# Crystals that contain oxygen: minimum direct gaps

The rows hold 8 crystals that contain oxygen. Their minimum direct gaps are calculated values, obtained with vdW-DF-cx in SIESTA. Before these calculations, each structure was relaxed with PBEsol. Mean atomic mass comes from the formula alone, not from the calculations. Not every crystal here is known to be makeable. Calculations of this kind cannot tell, and some exist only on paper.

```json
[
  {"crystal": "SnO2", "structure": "P4_2/nmc", "minimum direct gap (eV)": 0.95, "mean atomic mass (u)": 50.2},
  {"crystal": "Sr2TiSnO6", "structure": "P4/mmm", "minimum direct gap (eV)": 2.38, "mean atomic mass (u)": 43.8},
  {"crystal": "TiO2", "structure": "P4_2/nmc", "minimum direct gap (eV)": 2.53, "mean atomic mass (u)": 26.6},
  {"crystal": "Nb2O5", "structure": "Pmmn", "minimum direct gap (eV)": 2.80, "mean atomic mass (u)": 38.0},
  {"crystal": "SrZr2SnO6", "structure": "P4/mmm", "minimum direct gap (eV)": 2.89, "mean atomic mass (u)": 48.5},
  {"crystal": "BaCaHf2O6", "structure": "P4/mmm", "minimum direct gap (eV)": 3.88, "mean atomic mass (u)": 63.0},
  {"crystal": "LiNbO3", "structure": "R-3", "minimum direct gap (eV)": 3.91, "mean atomic mass (u)": 29.6},
  {"crystal": "Zr2SiGeO8", "structure": "I-4", "minimum direct gap (eV)": 4.18, "mean atomic mass (u)": 34.3}
]
```

The minimum direct gap ranges from 0.95 eV for SnO2 to 4.18 eV for Zr2SiGeO8. In this table the minimum direct gap neither rises nor falls with the mean atomic mass in any clear way.